Crystals that contain vanadium: density of states at the Fermi level and maximum atomic spin moment

Each row is one of 9 crystals that contain vanadium. The columns give the density of states at the Fermi level and maximum atomic spin moment. These are calculated values, obtained with PBEsol in VASP.

\begin{tabular}{lrr}
\hline
crystal & DOS at the Fermi level (states/eV per atom) & max. spin moment of an atom (μB) \\
\hline
Ba2VSbO6 (Pm) & 0.19 & 0.6 \\
Ba2VBiO6 (Pm) & 0.23 & 0.4 \\
VPb2AsO6 (P4/mmm) & 0.24 & 1.0 \\
Rb2VAsP (Immm) & 0.41 & 1.8 \\
Mg2VBiN4 (I-4m2) & 0.46 & 1.0 \\
TiV3O6 (R3) & 0.58 & 1.5 \\
VAgSe2 (R-3m) & 1.06 & 1.9 \\
LiVSe2 (R-3m) & 1.47 & 1.9 \\
NaVSe2 (R-3m) & 1.55 & 1.9 \\
\hline
\end{tabular}

In most cases, the maximum atomic spin moment is larger where the density of states at the Fermi level is higher. This is a tendency, not a rule. Compare Ba2VBiO6 and Ba2VSbO6. Ba2VBiO6 has the higher density of states at the Fermi level, 0.23 states/eV per atom against 0.19 states/eV per atom. But its maximum atomic spin moment is smaller, 0.4 μB against 0.6 μB.